## Crystals of space group Cm that contain carbon compared by volume per atom and density

Using PBEsol in GPAW, volume per atom and density were calculated for 11 crystals of space group Cm that contain carbon, and the table gives the results. Unlike the other columns, the mean atomic mass comes from the formula, not from the calculations. As with any calculation of this kind, there is no indication of whether all these crystals can be made. Some exist only on paper.

<table>
<tr><th>crystal</th><th>volume per atom (Å³)</th><th>mean atomic mass (u)</th><th>density (g/cm³)</th></tr>
<tr><td>Nb3W3C5</td><td>11.4</td><td>81</td><td>11.8</td></tr>
<tr><td>TaNbCN</td><td>10.9</td><td>75</td><td>11.4</td></tr>
<tr><td>TaMo3CN</td><td>12.3</td><td>82</td><td>11.1</td></tr>
<tr><td>TaSi2C3</td><td>12.1</td><td>46</td><td>6.2</td></tr>
<tr><td>TaSi4Ge4C</td><td>18.9</td><td>60</td><td>5.2</td></tr>
<tr><td>Si4Ge4PbC</td><td>20.1</td><td>62</td><td>5.1</td></tr>
<tr><td>Si6Ge2Sn3C</td><td>21.6</td><td>57</td><td>4.4</td></tr>
<tr><td>Si4GeSnC2</td><td>16.4</td><td>41</td><td>4.1</td></tr>
<tr><td>Si6Ge5C</td><td>19.1</td><td>45</td><td>3.9</td></tr>
<tr><td>Si8GeSn2C</td><td>21.7</td><td>46</td><td>3.5</td></tr>
<tr><td>Si11C</td><td>18.2</td><td>27</td><td>2.4</td></tr>
</table>

- Nb3W3C5 shows the highest density here (11.8 g/cm³), Si11C the lowest (2.4 g/cm³).
- A tendency is clear: where the density is higher, the mean atomic mass is mostly higher too.
- Compare TaSi2C3 with Si4Ge4PbC: TaSi2C3 has the higher density, 6.2 g/cm³ against 5.1 g/cm³, and still its mean atomic mass (46 u) is lower than that of Si4Ge4PbC (62 u).
- In Si4Ge4PbC the atoms are heavier than in TaSi2C3, yet Si4Ge4PbC is less dense. The larger volume per atom accounts for this: 20.1 Å³ for Si4Ge4PbC against 12.1 Å³ for TaSi2C3, and density is mean atomic mass over volume per atom.
- The 8 crystals that contain silicon have a mean density of 4.3 g/cm³, the others one of 11.4 g/cm³.